A table of surface energy and mean nearest-neighbour distance for films that contain indium

The table below collects the surface energy and mean nearest-neighbour distance of 12 films that contain indium, all of them calculated with PET-OMat-S in UPET.

```
crystal            crystal structure    film  surface energy (J/m²)  mean nearest-neighbour distance (Å)
Al2InAsP2(100)                  Imm2   4.0 Å                    0.6                                2.372
InMoO4(010)                     Cmmm  13.6 Å                    0.5                                2.010
Ga2In2AsN3(11-20)                R3m   7.1 Å                    0.7                                2.035
In2Si2O7(110)                   C2/m  15.6 Å                    0.8                                1.735
In3AsP2(100)                   I-4m2   6.4 Å                    0.6                                2.587
GaIn3N4(010)                      Cm   5.2 Å                    1.3                                2.019
GaIn2Sb3(100)                   Imm2   6.8 Å                    0.4                                2.757
KInTe2(101)                   I4/mcm   8.5 Å                    0.3                                2.974
AlGaInP3(010)                   Imm2   7.9 Å                    0.7                                2.397
GaIn2Sb2As(11-20)               P3m1   6.6 Å                    0.4                                2.685
AlIn2N3(010)                    Imm2   5.1 Å                    1.5                                1.979
AlIn2Sb3(100)                  I-4m2   4.5 Å                    0.3                                2.752
```

Among the 3 crystals that contain nitrogen, the surface energy is 1.2 J/m² on average, while the remaining crystals give a mean of 0.5 J/m². The surface energy and the mean nearest-neighbour distance tend to run in opposite directions: where the surface energy is higher, the mean nearest-neighbour distance is mostly smaller. A departure from this tendency is seen for AlGaInP3(010) and InMoO4(010). Of the two, AlGaInP3(010) has the higher surface energy, 0.7 J/m² compared with 0.5 J/m², whereas its mean nearest-neighbour distance, 2.397 Å, is larger than the 2.010 Å of InMoO4(010).